The surface energy and electron affinity of 12 films with (10-10) faces have been calculated with PBEsol, using Quantum ESPRESSO 7.5. The results are collected in the following table.

| crystal | crystal structure | film | surface energy (J/m²) | electron affinity (eV) |
|---|---|---|---|---|
| GaInS3(10-10) | R32 | 5.5 Å | 0.2 | 4.442 |
| BaP2C(10-10) | R-3m | 4.5 Å | 0.2 | 3.110 |
| ZnSe(10-10) | wurtzite | 3.5 Å | 0.3 | 3.427 |
| MgZn3Cd2S6(10-10) | P31m | 11.7 Å | 0.4 | 3.954 |
| CdPbS2(10-10) | R-3m | 4.6 Å | 0.4 | 3.849 |
| InAs(10-10) | wurtzite | 7.4 Å | 0.5 | 4.123 |
| InP(10-10) | wurtzite | 14.4 Å | 0.6 | 4.238 |
| ScAuO2(10-10) | P6_3/mmc | 8.4 Å | 0.8 | 3.179 |
| MgZn5O6(10-10) | P31m | 4.9 Å | 1.1 | 4.266 |
| CuScO2(10-10) | R-3m | 5.5 Å | 1.4 | 4.458 |
| ZrSiC2(10-10) | P6_3mc | 5.7 Å | 1.4 | 2.961 |
| BeO(10-10) | wurtzite | 9.3 Å | 1.5 | 1.390 |

Of all entries, CuScO2(10-10) has the largest electron affinity, at 4.458 eV, while BeO(10-10) has the smallest, at 1.390 eV. The values show no evident connection between the electron affinity and the surface energy. The 3 crystals that contain indium have a mean electron affinity of 4.268 eV. For the others, the mean is 3.399 eV.